We calculated the minimum direct gaps of 9 crystals of space group I4mm with r2SCAN. The calculations used GPAW. The table gives the results. Before these calculations, all structures had been relaxed with PBEsol. The mean atomic mass is not a calculated result. It follows from the formula.

```
crystal	mean atomic mass (u)	minimum direct gap (eV)
ScBiSeO2	72.98	2.5
HfWO5	63.19	1.9
TaSbO5	54.67	2.6
SrLaGaO4	51.46	4.0
TaNbO5	50.55	1.7
YScInN3	48.45	1.1
TiWO5	44.53	1.1
YScGaN3	40.93	1.0
YScAlN3	33.81	0.9
```

For minimum direct gap, SrLaGaO4 stands at the top with 4.0 eV. YScAlN3 stands at the bottom with 0.9 eV. Mean atomic mass and minimum direct gap mostly rise together. A higher mean atomic mass usually comes with a larger minimum direct gap. Compare ScBiSeO2 with SrLaGaO4. The mean atomic mass of ScBiSeO2 is higher, at 72.98 u against 51.46 u. But its minimum direct gap is smaller, at 2.5 eV against 4.0 eV. Along YScAlN3 0.9 eV, YScGaN3 1.0 eV, YScInN3 1.1 eV, the minimum direct gap goes up at each step. The series differs in one element, which moves down its group. With similar mean atomic masses of 51.46 u and 50.55 u, SrLaGaO4 and TaNbO5 still differ in minimum direct gap, at 4.0 eV and 1.7 eV. The 6 crystals that contain oxygen have a mean minimum direct gap of 2.3 eV. The others have a mean of 1.0 eV.